### Volume per atom and density of crystals of space group Ia-3

We calculate the volume per atom and density of 16 crystals of space group Ia-3 with MACE-MPA-0 in MACE 0.3.16, and the following table reports the results. The column of mean atomic masses follows from the formulas and owes nothing to the calculations.

| crystal | volume per atom (Å³) | mean atomic mass (u) | density (g/cm³) |
|---|---|---|---|
| Zn3As2 | 21.38 | 69.20 | 5.375 |
| Zn3P2 | 18.91 | 51.62 | 4.533 |
| Mg3P2 | 21.62 | 26.97 | 2.071 |
| Ge | 21.71 | 72.63 | 5.556 |
| Hg3P2 | 25.43 | 132.74 | 8.669 |
| Si | 18.41 | 28.09 | 2.534 |
| In2Se3 | 27.48 | 93.31 | 5.638 |
| In2O3 | 13.65 | 55.53 | 6.753 |
| Be3P2 | 13.17 | 17.80 | 2.244 |
| Mg3As2 | 24.18 | 44.55 | 3.059 |
| Cd3As2 | 27.12 | 97.41 | 5.964 |
| Sn | 32.69 | 118.71 | 6.029 |
| Ga2O3 | 10.30 | 37.49 | 6.042 |
| Cd3P2 | 24.50 | 79.84 | 5.411 |
| In2S3 | 23.47 | 65.16 | 4.610 |
| Y2O3 | 15.33 | 45.16 | 4.892 |

On the whole, the density grows with the mean atomic mass, although the trend admits exceptions. One exception concerns Zn3As2 and Ga2O3: Zn3As2 has the higher mean atomic mass, 69.20 u compared with 37.49 u, but its density, 5.375 g/cm³, is lower than the 6.042 g/cm³ of Ga2O3. Although the atoms of Zn3As2 weigh more than those of Ga2O3, Zn3As2 has the lower density. Its atoms occupy more space, 21.38 Å³ against 10.30 Å³, and this outweighs their greater mass. A comparison of In2Se3 with In2O3 gives one more exception. The mean atomic mass is higher for In2Se3 (93.31 u) than for In2O3 (55.53 u), but the density is lower for In2Se3 (5.638 g/cm³) than for In2O3 (6.753 g/cm³). The lower density of In2Se3 compared with In2O3 comes from the space its atoms fill. With a volume per atom of 27.48 Å³ against 13.65 Å³, In2Se3 falls below In2O3 in density despite its heavier atoms. For the density, Hg3P2 marks the upper end of the table at 8.669 g/cm³, and Mg3P2 marks the lower end at 2.071 g/cm³.